# Calculated elastic constant C11, Poisson's ratio and longitudinal speed of sound of crystals that contain indium

For this report I calculated the elastic constant C11, Poisson's ratio and longitudinal speed of sound of 10 crystals that contain indium with SevenNet-0+D3(BJ), using SevenNet, and the results are collected in the table.

| crystal | structure | C11 (GPa) | Poisson's ratio | longitudinal speed of sound (km/s) |
|---|---|---|---|---|
| AlGaIn2O6 | R-3 | 319 | 0.28 | 6.2 |
| Y2ScInN4 | R3m | 280 | 0.29 | 6.6 |
| Sr2TaInO6 | P4/mmm | 316 | 0.29 | 6.1 |
| YSc3Al4In4N12 | P3m1 | 280 | 0.31 | 6.9 |
| GaInN2 | P3m1 | 234 | 0.32 | 6.0 |
| InN | wurtzite | 191 | 0.33 | 5.2 |
| GaInO3 | R-3 | 293 | 0.34 | 6.2 |
| AlGa2InO6 | P-3m1 | 266 | 0.34 | 6.9 |
| MgZnIn4O8 | F-43m | 188 | 0.34 | 5.7 |
| SrLi3InTe4 | P-43m | 41 | 0.35 | 3.0 |

- As far as I can see, the Poisson's ratio tends to be lower where the elastic constant C11 is higher, with some exceptions.
- I noticed at least one case that does not fit. With 293 GPa, the elastic constant C11 of GaInO3 is higher than the 234 GPa of GaInN2, but the Poisson's ratio of GaInO3 is higher, at 0.34 against 0.32.
- At the top of the range for elastic constant C11 is AlGaIn2O6 with 319 GPa, and at the bottom is SrLi3InTe4 with 41 GPa.